Computed values of minimum optical phonon frequency, maximum zone-centre phonon frequency without LO shift and band gap for crystals of space group R3m that contain arsenic

The table below lists the minimum optical phonon frequency, maximum zone-centre phonon frequency without LO shift and band gap of 10 crystals of space group R3m that contain arsenic, calculated with LDA in SIESTA. Unlike the other columns, the mean atomic mass is not obtained from the calculations but from the composition.

```json
[
  {"crystal": "InCdAsTe", "min. optical phonon at Γ (cm⁻¹)": 32.52, "max. phonon at Γ, no LO shift (cm⁻¹)": 217.8, "mean atomic mass (u)": 107.44, "band gap (eV)": 0.000},
  {"crystal": "GaInBiAs", "min. optical phonon at Γ (cm⁻¹)": 35.68, "max. phonon at Γ, no LO shift (cm⁻¹)": 240.2, "mean atomic mass (u)": 117.11, "band gap (eV)": 0.000},
  {"crystal": "TlBAsP", "min. optical phonon at Γ (cm⁻¹)": 46.32, "max. phonon at Γ, no LO shift (cm⁻¹)": 723.8, "mean atomic mass (u)": 80.27, "band gap (eV)": 0.000},
  {"crystal": "SiPbAs2", "min. optical phonon at Γ (cm⁻¹)": 34.11, "max. phonon at Γ, no LO shift (cm⁻¹)": 440.6, "mean atomic mass (u)": 96.28, "band gap (eV)": 0.000},
  {"crystal": "Al5Sb2As2P", "min. optical phonon at Γ (cm⁻¹)": 40.32, "max. phonon at Γ, no LO shift (cm⁻¹)": 429.9, "mean atomic mass (u)": 55.92, "band gap (eV)": 0.423},
  {"crystal": "Al4As3P", "min. optical phonon at Γ (cm⁻¹)": 60.04, "max. phonon at Γ, no LO shift (cm⁻¹)": 442.2, "mean atomic mass (u)": 45.46, "band gap (eV)": 1.312},
  {"crystal": "Al2AsP", "min. optical phonon at Γ (cm⁻¹)": 85.17, "max. phonon at Γ, no LO shift (cm⁻¹)": 427.4, "mean atomic mass (u)": 39.96, "band gap (eV)": 1.278},
  {"crystal": "BiAsTeSe2", "min. optical phonon at Γ (cm⁻¹)": 58.10, "max. phonon at Γ, no LO shift (cm⁻¹)": 199.9, "mean atomic mass (u)": 113.89, "band gap (eV)": 0.287},
  {"crystal": "GaAlAs2", "min. optical phonon at Γ (cm⁻¹)": 64.56, "max. phonon at Γ, no LO shift (cm⁻¹)": 366.2, "mean atomic mass (u)": 61.64, "band gap (eV)": 0.880},
  {"crystal": "AlBAsN", "min. optical phonon at Γ (cm⁻¹)": 156.32, "max. phonon at Γ, no LO shift (cm⁻¹)": 908.9, "mean atomic mass (u)": 31.68, "band gap (eV)": 0.238}
]
```

A higher minimum optical phonon frequency generally goes together with a larger band gap in this table. Comparing AlBAsN with Al4As3P gives a counterexample. The minimum optical phonon frequency is higher for AlBAsN (156.32 cm⁻¹ against 60.04 cm⁻¹), while the band gap is smaller (0.238 eV against 1.312 eV).